**Maximum shift of a host atom and defect formation energy across point defects in crystals that contain silicon**

We calculate the maximum shift of a host atom and defect formation energy of 10 point defects in crystals that contain silicon with PBE, using GPAW, and collect the results in the table below.

```json
[
  {"crystal": "Ru4Si3Ge", "crystal structure": "R3", "defect": "Ru vacancy (next to 1 Ge, 6 Ru and 6 Si), cell of 31 atoms", "max. shift of a host atom (Å)": 0.2, "defect formation energy (eV)": 1.4},
  {"crystal": "SiAs2", "crystal structure": "Pa-3", "defect": "Si interstitial, cell of 25 atoms", "max. shift of a host atom (Å)": 1.1, "defect formation energy (eV)": 1.9},
  {"crystal": "Si5Ge3", "crystal structure": "P3m1", "defect": "Ge vacancy (site 1 of 3), cell of 31 atoms", "max. shift of a host atom (Å)": 0.2, "defect formation energy (eV)": 2.4},
  {"crystal": "Si5Ge7", "crystal structure": "Cm", "defect": "Ge vacancy (site 7 of 7), cell of 35 atoms", "max. shift of a host atom (Å)": 0.4, "defect formation energy (eV)": 3.3},
  {"crystal": "Mg2SiGeN4", "crystal structure": "Pc", "defect": "Ge-on-Si antisite, cell of 32 atoms", "max. shift of a host atom (Å)": 0.1, "defect formation energy (eV)": 2.4},
  {"crystal": "Si", "crystal structure": "R-3", "defect": "Si vacancy (site 1 of 2), cell of 31 atoms", "max. shift of a host atom (Å)": 1.1, "defect formation energy (eV)": 2.6},
  {"crystal": "Na2Al2SiGe", "crystal structure": "P4mm", "defect": "Na vacancy (next to 4 Al, 1 Ge, 4 Na and 4 Si), cell of 23 atoms", "max. shift of a host atom (Å)": 0.1, "defect formation energy (eV)": 0.8},
  {"crystal": "Si7Ge", "crystal structure": "P-43m", "defect": "Si-on-Ge antisite, cell of 32 atoms", "max. shift of a host atom (Å)": 0.0, "defect formation energy (eV)": -0.1},
  {"crystal": "Si3Ge5", "crystal structure": "Cm", "defect": "Si-on-Ge antisite (site 4 of 10), cell of 32 atoms", "max. shift of a host atom (Å)": 0.0, "defect formation energy (eV)": -0.1},
  {"crystal": "SiGe2", "crystal structure": "P3m1", "defect": "Si vacancy (site 2 of 4), cell of 35 atoms", "max. shift of a host atom (Å)": 0.5, "defect formation energy (eV)": 2.2}
]
```

The maximum shift of a host atom and the defect formation energy follow a common tendency, with a larger maximum shift of a host atom generally going with a higher defect formation energy. The Si interstitial in SiAs2 departs from this trend: its maximum shift of a host atom is larger than that of the Ge vacancy in Si5Ge3 (1.1 Å against 0.2 Å), yet its defect formation energy is lower (1.9 eV against 2.4 eV). We consider neutral defects only, and the energies assume atoms exchanged with the pure elements.